### Density of states near the Fermi level and Fermi velocity for a set of crystals that contain zirconium

Quantum ESPRESSO calculations at the PBE level gave the density of states near the Fermi level and Fermi velocity of 16 crystals that contain zirconium shown in the table. The column of mean atomic mass is derived from the formula of each crystal rather than calculated.

```
crystal    structure  DOS within 0.2 eV of the Fermi level (states/eV per atom)  mean Fermi velocity (×10⁵ m/s)  mean atomic mass (u)
Zr2HfIn      Heusler                                                       1.46                            2.27                118.94
ZrCu       CsCl type                                                       1.42                            2.92                 77.39
MgZr3     Cu3Au type                                                       1.11                            2.44                 74.49
ScZr2Al      Heusler                                                       0.98                            2.51                 63.60
ZrCoSi2       P4/mmm                                                       0.64                            3.86                 51.58
ZrMoN2          R-3m                                                       0.55                            4.73                 53.80
ZrTaSi2         Pmm2                                                       0.53                            5.59                 82.09
ZrTiSi2         Pmmm                                                       0.52                            4.41                 48.82
ZrVN2          P-6m2                                                       0.51                            2.96                 42.55
ZrH2        fluorite                                                       0.47                            2.56                 31.08
ZrInNiAu        P4mm                                                       0.44                            5.43                115.43
ZrMoCN           R3m                                                       0.39                            4.81                 53.30
ZrNbCN           R3m                                                       0.35                            6.43                 52.54
ZrHfCO          P3m1                                                       0.25                            3.80                 74.43
ZrInCN        P4/mmm                                                       0.21                            7.37                 58.02
ZrTiC2          R-3m                                                       0.15                            5.50                 40.78
```

ZrInCN has the highest Fermi velocity (7.37 ×10⁵ m/s) and Zr2HfIn the lowest (2.27 ×10⁵ m/s). A higher density of states near the Fermi level usually goes together with a lower Fermi velocity in this table. The trend is broken by ZrTaSi2 and ZrHfCO. With 0.53 states/eV per atom, ZrTaSi2 has a higher density of states near the Fermi level than ZrHfCO with 0.25 states/eV per atom, but the Fermi velocity of ZrTaSi2 (5.59 ×10⁵ m/s) is higher than that of ZrHfCO (3.80 ×10⁵ m/s). For the 5 crystals that contain carbon, the mean Fermi velocity is 5.58 ×10⁵ m/s. The rest have a mean of 3.61 ×10⁵ m/s.